The following entries cover 11 crystals of two elements. Their density and mean nearest-neighbour distance are calculated values, obtained with EAM in LAMMPS. Mean atomic masses are derived from the formulae, not from the calculations.

| crystal | structure | mean atomic mass (u) | density (g/cm³) | mean nearest-neighbour distance (Å) |
|---|---|---|---|---|
| TiNi3 | P6_3/mmc | 55.99 | 7.58 | 2.56 |
| W5Mo3 | P4/mmm | 150.88 | 15.77 | 2.74 |
| Al4Cu15 | P4/mmm | 55.85 | 7.49 | 2.53 |
| NiAg3 | Cu3Au type | 95.58 | 10.01 | 2.82 |
| AgAu | Pmma | 152.42 | 15.02 | 2.83 |
| Ag3Au | I4/mmm | 130.15 | 12.86 | 2.88 |
| TaMo5 | P4/mmm | 110.12 | 11.47 | 2.74 |
| AlPt | P2_13 | 111.03 | 12.05 | 2.56 |
| NiAu3 | P6_3/mmc | 162.40 | 17.27 | 2.77 |
| CoCu | Pmm2 | 61.24 | 8.88 | 2.51 |
| Pt3W | I4/mmm | 192.27 | 20.09 | 2.82 |

The density is highest for Pt3W and lowest for Al4Cu15, the two values being 20.09 g/cm³ and 7.49 g/cm³. There is a general tendency for the mean atomic mass to be higher in crystals with a higher density.

One exception is W5Mo3: its density of 15.77 g/cm³ is higher than the 15.02 g/cm³ of AgAu, but its mean atomic mass, 150.88 u, is lower than that of AgAu, 152.42 u. Density equals mean atomic mass divided by volume per atom. For AgAu the volume per atom is 16.9 Å³, against 15.9 Å³ for W5Mo3, and this is enough to make AgAu the less dense crystal even though its atoms are heavier.